# Crystals that contain phosphorus: volume per atom and density

For 11 crystals that contain phosphorus we computed the volume per atom and density with PET-MAD-S 1.6 in UPET, and the results are collected in the table.

| crystal | volume per atom (Å³) | density (g/cm³) |
|---|---|---|
| AlAsPN (R3m) | 16.66 | 3.660 |
| GaAlP2 (Cm) | 20.39 | 3.231 |
| Ga3InP4 (Cm) | 21.53 | 4.318 |
| Ga2InP3 (Cm) | 22.00 | 4.368 |
| Cd2Ge2AsP3 (C2) | 23.14 | 4.825 |
| Ga2In3P5 (I-4m2) | 23.43 | 4.528 |
| MgGeAsP (R3m) | 23.87 | 3.528 |
| Ga2In2As3P (Cm) | 24.96 | 5.195 |
| GaIn3AsP3 (Pm) | 24.98 | 4.837 |
| In3Sb2P (P3m1) | 31.73 | 5.399 |
| In4Sb3P (P-43m) | 32.45 | 5.473 |

The density and the volume per atom broadly move together here. Where the density is higher, the volume per atom is mostly larger too. Compare Ga2InP3 with MgGeAsP. Although Ga2InP3 has a higher density (4.368 g/cm³ versus 3.528 g/cm³), its volume per atom is smaller (22.00 Å³ versus 23.87 Å³). A useful rule: divide the mean atomic mass by the volume per atom to get the density. With u and Å³ as units, multiply by 1.6605 to obtain g/cm³. Among these crystals, GaAlP2 has the lowest density, 3.231 g/cm³, while In4Sb3P has the highest density, 5.473 g/cm³.